## Point defects in crystals that contain oxygen: distance to the site's neighbours and change in volume per atom

We calculated the distance to the site's neighbours and change in volume per atom for 13 point defects in crystals that contain oxygen with MACE-MPA-0 in MACE, and the results are listed below.

| crystal | crystal structure | defect | mean distance to neighbours (Å) | change in volume (%) |
|---|---|---|---|---|
| ZnGeO3 | R-3 | 25% Cr | 1.975 | 0.32 |
| NaCu7O4 | C2/m | F-doped, cell of 24 atoms | 2.224 | -0.18 |
| TiV3O8 | Cmmm | P-doped, cell of 24 atoms | 2.362 | 13.56 |
| TiO2 | I4_1/amd | Se-doped, cell of 30 atoms | 2.078 | 2.29 |
| Ca2Ta2O7 | Fd-3m | P-doped, cell of 44 atoms | 2.330 | 2.55 |
| MgZn4O5 | Cm | 6.67% N | 1.941 | 0.00 |
| LuYTa2O8 | C2 | Hf-doped, cell of 24 atoms | 2.020 | 1.38 |
| ZrGeO4 | I4_1/a | Bi-doped, cell of 24 atoms | 2.131 | 5.41 |
| Ba3ZrNb2O9 | P-3m1 | 16.7% Bi | 2.295 | 3.53 |
| InBO3 | R-3c | 12.5% Si | 1.632 | 1.16 |
| ZnSb2O4 | P4_2/mbc | Al-doped, cell of 28 atoms | 1.962 | -1.24 |
| FeBO3 | R-3c | Sn-doped, cell of 40 atoms | 2.088 | 2.03 |
| BaSrTi2O6 | I4mm | Ni-doped, cell of 30 atoms | 2.034 | -0.97 |

Crystals with a larger change in volume per atom mostly have a larger distance to the site's neighbours as well. Here is one case that does not fit: the change in volume per atom is 1.38 % for Hf-doped LuYTa2O8 and -0.18 % for F-doped NaCu7O4, while the distance to the site's neighbours is 2.020 Å for Hf-doped LuYTa2O8 and 2.224 Å for F-doped NaCu7O4, so Hf-doped LuYTa2O8 has the smaller distance to the site's neighbours of the two. Of all the crystals in the table, P-doped TiV3O8 has the largest distance to the site's neighbours, 2.362 Å, and InBO3 with 12.5% Si has the smallest, 1.632 Å.